## Table of density, maximum zone-centre phonon frequency without LO shift and minimum optical phonon frequency for crystals that contain fluorine

For 8 crystals that contain fluorine, density, maximum zone-centre phonon frequency without LO shift and minimum optical phonon frequency were computed with PET-OMat-S, using UPET, and are collected below. The mean atomic mass follows from the formula alone and is not an output of the runs.

<table>
<tr><th>crystal</th><th>structure</th><th>density (g/cm³)</th><th>max. phonon at Γ, no LO shift (cm⁻¹)</th><th>min. optical phonon at Γ (cm⁻¹)</th><th>mean atomic mass (u)</th></tr>
<tr><td>ZnIn2F4</td><td>I4/mmm</td><td>5.02</td><td>369.1</td><td>−63.2</td><td>53.0</td></tr>
<tr><td>Mn3CuF8</td><td>P-42m</td><td>4.38</td><td>405.7</td><td>−99.6</td><td>31.7</td></tr>
<tr><td>VCuI2F</td><td>P2/m</td><td>5.11</td><td>260.8</td><td>−162.8</td><td>77.5</td></tr>
<tr><td>VCuCl2F</td><td>P2/m</td><td>3.57</td><td>511.7</td><td>36.9</td><td>40.9</td></tr>
<tr><td>In2CoF4</td><td>I4/mmm</td><td>4.96</td><td>381.4</td><td>−58.8</td><td>52.1</td></tr>
<tr><td>VCuBr2F</td><td>P2/m</td><td>4.53</td><td>510.6</td><td>19.8</td><td>58.7</td></tr>
<tr><td>SrCoF6</td><td>R-3m</td><td>4.23</td><td>581.8</td><td>−62.2</td><td>32.6</td></tr>
<tr><td>NiF2</td><td>rutile</td><td>4.65</td><td>506.7</td><td>88.5</td><td>32.2</td></tr>
</table>

On the whole, density and maximum zone-centre phonon frequency without LO shift move in opposite directions. Where the density is higher, the maximum zone-centre phonon frequency without LO shift is mostly lower. Not every pair follows the tendency. The density of VCuBr2F is higher than that of Mn3CuF8 (4.53 g/cm³ versus 4.38 g/cm³), while its maximum zone-centre phonon frequency without LO shift of 510.6 cm⁻¹ is higher than the 405.7 cm⁻¹ of Mn3CuF8. Negative entries in the phonon table stand for imaginary frequencies, so the structure is not stable in this form.